**Summary of volume per atom and formation energy for crystals that contain arsenic**

The following table gives the volume per atom and formation energy of 10 crystals that contain arsenic, as calculated in UPET 0.3.1 with PET-OMAD-S.

<table>
<tr><th>crystal</th><th>structure</th><th>volume per atom (Å³)</th><th>formation energy (eV/atom)</th></tr>
<tr><td>SnAs2Te4</td><td>I-4m2</td><td>28.94</td><td>0.03</td></tr>
<tr><td>Ga4Sb3As</td><td>I-42m</td><td>26.94</td><td>-0.16</td></tr>
<tr><td>AlIn2As2P</td><td>Cm</td><td>25.35</td><td>-0.29</td></tr>
<tr><td>Al2GaIn2As5</td><td>Cm</td><td>24.86</td><td>-0.30</td></tr>
<tr><td>MgGa2SiAs4</td><td>Aem2</td><td>23.12</td><td>-0.27</td></tr>
<tr><td>Al2GaAs2P</td><td>Imm2</td><td>21.96</td><td>-0.42</td></tr>
<tr><td>K2Be2AsP</td><td>P-6m2</td><td>21.23</td><td>-0.41</td></tr>
<tr><td>Ga5As2P3</td><td>I-4m2</td><td>21.10</td><td>-0.36</td></tr>
<tr><td>AlGa7As6P2</td><td>R3</td><td>20.25</td><td>-0.22</td></tr>
<tr><td>Ta2Nb4AsP5</td><td>Imm2</td><td>15.80</td><td>-1.01</td></tr>
</table>

The volume per atom and the formation energy mostly move in the same direction. A crystal with a larger volume per atom usually also has a higher formation energy. Compare Al2GaIn2As5 and AlGa7As6P2: the volume per atom is larger for Al2GaIn2As5 (24.86 Å³ as opposed to 20.25 Å³), yet the formation energy of Al2GaIn2As5 is lower, at -0.30 eV/atom against -0.22 eV/atom. The 6 crystals that contain phosphorus have a mean formation energy of -0.45 eV/atom. For the others, the mean is -0.17 eV/atom. The formation energy ranges from -1.01 eV/atom for Ta2Nb4AsP5 to 0.03 eV/atom for SnAs2Te4.